For 9 crystals that contain lithium, the bulk modulus and volume per atom given in the table were obtained from rev-vdW-DF2 calculations performed with CP2K. The mean atomic mass given in the table follows from the composition alone and does not depend on the calculations.

| crystal | structure | mean atomic mass (u) | bulk modulus (GPa) | volume per atom (Å³) |
|---|---|---|---|---|
| Li2NiO2 | Immm | 20.91 | 99 | 9.45 |
| Li2PtO2 | Immm | 48.19 | 92 | 10.76 |
| LiIn2Rh | Heusler | 84.87 | 91 | 17.35 |
| LiIn2CuF8 | C2/m | 37.68 | 50 | 13.43 |
| Li2AlAg | F-43m | 37.18 | 50 | 15.63 |
| LiCdAs | half-Heusler | 64.76 | 46 | 21.33 |
| Li2InAg | F-43m | 59.14 | 45 | 17.85 |
| LiGaS2 | I-42d | 35.20 | 45 | 20.24 |
| LiCl | zinc blende | 21.20 | 24 | 20.59 |

Among the crystals in the table, Li2NiO2 has the highest bulk modulus (99 GPa), whereas LiCl has the lowest (24 GPa). A lower bulk modulus is mostly found in crystals whose volume per atom is larger. This trend does not hold for every pair, however. Of LiIn2Rh and LiIn2CuF8, LiIn2Rh has the larger volume per atom (17.35 Å³ against 13.43 Å³), yet its bulk modulus (91 GPa) is higher than that of LiIn2CuF8 (50 GPa).